For each of 17 crystals that contain selenium, the volume per atom, minimum direct gap and effective electron mass were calculated using LAK as implemented in VASP 6.6.1, and the results are collected in the following table.

<table>
<tr><th>crystal</th><th>structure</th><th>volume per atom (Å³)</th><th>minimum direct gap (eV)</th><th>electron mass (mₑ)</th></tr>
<tr><td>Cd6Te3Se2S</td><td>P3m1</td><td>33.20</td><td>0.578</td><td>0.1</td></tr>
<tr><td>Mg2TeSe</td><td>R3m</td><td>30.43</td><td>2.558</td><td>0.2</td></tr>
<tr><td>GeSe2</td><td>I-42d</td><td>29.26</td><td>2.313</td><td>0.7</td></tr>
<tr><td>Zn2TeSe</td><td>R3m</td><td>26.97</td><td>1.166</td><td>0.1</td></tr>
<tr><td>Zn2TeSe</td><td>P3m1</td><td>26.89</td><td>1.156</td><td>0.1</td></tr>
<tr><td>MgZnSe2</td><td>R3m</td><td>25.16</td><td>2.540</td><td>0.2</td></tr>
<tr><td>MgZnSe2</td><td>P-4m2</td><td>25.15</td><td>2.745</td><td>0.2</td></tr>
<tr><td>MgZn3Se4</td><td>Pmm2</td><td>24.48</td><td>2.437</td><td>0.2</td></tr>
<tr><td>GaAgSeS</td><td>I2_12_12_1</td><td>24.38</td><td>1.523</td><td>0.2</td></tr>
<tr><td>MgSe2</td><td>Pa-3</td><td>23.15</td><td>2.557</td><td>0.7</td></tr>
<tr><td>Zn5TeSeS3</td><td>Imm2</td><td>22.77</td><td>1.834</td><td>0.2</td></tr>
<tr><td>Zn2SeS</td><td>P3m1</td><td>22.02</td><td>2.330</td><td>0.2</td></tr>
<tr><td>Zn2SeS</td><td>P-4m2</td><td>21.94</td><td>2.443</td><td>0.2</td></tr>
<tr><td>MgZnSe2</td><td>R-3m</td><td>20.24</td><td>1.341</td><td>0.2</td></tr>
<tr><td>Cs2CdSeSO6</td><td>R3m</td><td>18.52</td><td>3.978</td><td>0.7</td></tr>
<tr><td>Be3CdSeS3</td><td>Amm2</td><td>18.34</td><td>2.626</td><td>0.4</td></tr>
<tr><td>BeSeO4</td><td>I-4</td><td>12.85</td><td>5.486</td><td>0.7</td></tr>
</table>

As a rule, though not in every case, the effective electron mass is larger for crystals whose minimum direct gap is larger. MgZnSe2 (P-4m2) and GeSe2 depart from this trend: MgZnSe2 (P-4m2) has the larger minimum direct gap (2.745 eV against 2.313 eV), yet its effective electron mass is smaller (0.2 mₑ against 0.7 mₑ).

The values of minimum direct gap span the interval between 0.578 eV, for Cd6Te3Se2S, and 5.486 eV, for BeSeO4. Averaged over the 5 crystals that contain tellurium, the minimum direct gap is 1.458 eV. For the other crystals the average is 2.693 eV. GeSe2 and Zn2SeS (P3m1) have almost the same minimum direct gap (2.313 eV and 2.330 eV) but clearly different values of effective electron mass (0.7 mₑ and 0.2 mₑ).